The following table gives calculated values for the maximum atomic spin moment and gap between filled and empty levels of 13 point defects in crystals that contain germanium. The calculations were carried out in GPAW with HSE06@PBE. All structures had been relaxed beforehand, using PBEsol.

| crystal | crystal structure | defect | max. spin moment of an atom (μB) | gap between filled and empty levels (eV) |
|---|---|---|---|---|
| GeSe2 | Fdd2 | Sb-doped, cell of 36 atoms | 0.13 | 0.592 |
| Rb2GeSe3 | C2/m | 5.56% I | 0.14 | 0.790 |
| MgZnGe2O6 | R3 | Zn-on-Ge antisite (site 2 of 2), cell of 40 atoms | 0.19 | 0.849 |
| Mg2SiGeN4 | Pc | Bi-doped, cell of 32 atoms | 0.11 | 0.975 |
| Si5GeN8 | I-4 | O-doped, cell of 28 atoms | 0.23 | 1.179 |
| Hf3Ge3N8 | R3 | N interstitial, cell of 29 atoms | 0.15 | 1.259 |
| Ge2SiN4 | Pm | N vacancy (site 2 of 8), cell of 41 atoms | 0.17 | 1.313 |
| Si2GeO6 | C2 | Bi-doped, cell of 36 atoms | 0.15 | 1.507 |
| SiGeN2O | Cm | Ge vacancy, −2.25% biaxial strain in the (100) plane, cell of 29 atoms | 0.36 | 1.690 |
| ZrHfGe2O8 | I-4 | Ge vacancy (site 2 of 2), cell of 23 atoms | 0.42 | 1.883 |
| Li2ZnGeO4 | Pc | 12.5% N | 0.28 | 2.182 |
| SiGeO4 | Cmmm | 12.5% N, +2% biaxial strain in the (001) plane | 0.31 | 2.467 |
| GeSn3O8 | Pmmm | F interstitial, cell of 25 atoms | 0.42 | 2.808 |

The 7 crystals that contain oxygen have a mean maximum atomic spin moment of 0.30 μB, while the others have a mean of 0.15 μB. The table suggests a connection between gap between filled and empty levels and maximum atomic spin moment. Crystals with a larger gap between filled and empty levels usually show a larger maximum atomic spin moment as well. Not every crystal fits this picture. For Bi-doped Si2GeO6 the gap between filled and empty levels is 1.507 eV, which is larger than the 1.179 eV of O-doped Si5GeN8, but for O-doped Si5GeN8 the maximum atomic spin moment is 0.23 μB, and that of Bi-doped Si2GeO6, 0.15 μB, is smaller.